Mean nearest-neighbour distance and density across crystals with the rutile structure

Here are 10 crystals with the rutile structure with their mean nearest-neighbour distance and density. The values come from SevenNet-l3i5 calculations run in SevenNet 0.13.0. The mean atomic mass column isn't a calculated result. It follows directly from the formula.

| crystal | mean nearest-neighbour distance (Å) | density (g/cm³) | mean atomic mass (u) |
|---|---|---|---|
| MnO2 | 1.91 | 4.9 | 29 |
| OsO2 | 1.97 | 11.2 | 74 |
| MoO2 | 2.02 | 5.8 | 43 |
| HfO2 | 2.10 | 9.2 | 70 |
| VF2 | 2.11 | 3.7 | 30 |
| CdF2 | 2.25 | 5.2 | 50 |
| CaF2 | 2.27 | 2.6 | 26 |
| OsS2 | 2.32 | 8.1 | 85 |
| OsSe2 | 2.43 | 9.3 | 116 |
| CaCl2 | 2.76 | 2.1 | 37 |

Mean atomic mass and density tend to move together here. The crystals with a higher mean atomic mass mostly show a higher density. Compare CaCl2 and MnO2: CaCl2 has a mean atomic mass of 37 u and MnO2 one of 29 u, so CaCl2 has the higher mean atomic mass. Its density is lower, though: 2.1 g/cm³ for CaCl2, 4.9 g/cm³ for MnO2. CaCl2 has the heavier atoms, yet it is the less dense of the two. The reason is the room they take up: a volume per atom of 29.25 Å³ against 9.73 Å³ for MnO2. Density is mean atomic mass over volume per atom, so the extra room more than offsets the extra mass. The highest density belongs to OsO2 (11.2 g/cm³), the lowest to CaCl2 (2.1 g/cm³). Mean density: 9.5 g/cm³ for the 3 crystals that contain osmium, 4.8 g/cm³ for all others. With only one element changing down its group, the density goes up and down: OsO2 11.2 g/cm³, OsS2 8.1 g/cm³, OsSe2 9.3 g/cm³.